## Table of maximum atomic spin moments for crystals of space group P3m1

Calculations with r2SCAN in VASP gave maximum atomic spin moments for 10 crystals of space group P3m1. The table collects the results. The crystal structures had been relaxed beforehand with PBE+D3(BJ). Unlike the other columns, the mean atomic mass follows directly from the formula.

<table>
<tr><th>crystal</th><th>mean atomic mass (u)</th><th>max. spin moment of an atom (μB)</th></tr>
<tr><td>HfReMo2S8</td><td>67.8</td><td>0.6</td></tr>
<tr><td>VSbS4</td><td>50.2</td><td>1.4</td></tr>
<tr><td>ReMo2SeS5</td><td>68.6</td><td>0.7</td></tr>
<tr><td>NbReW2Se8</td><td>106.5</td><td>0.7</td></tr>
<tr><td>VW3Se2S6</td><td>79.4</td><td>1.0</td></tr>
<tr><td>VWTe2Se2</td><td>108.0</td><td>1.1</td></tr>
<tr><td>VWTe2S2</td><td>92.4</td><td>0.9</td></tr>
<tr><td>TiWTeS3</td><td>75.9</td><td>0.5</td></tr>
<tr><td>VSnS4</td><td>49.6</td><td>1.3</td></tr>
<tr><td>TiReSe3S</td><td>83.8</td><td>0.5</td></tr>
</table>

Split the table by whether the crystals contain vanadium. The 5 that do have a mean maximum atomic spin moment of 1.1 μB. The others have a mean of 0.6 μB. Across this table, knowing the maximum atomic spin moment of a crystal says little about its mean atomic mass.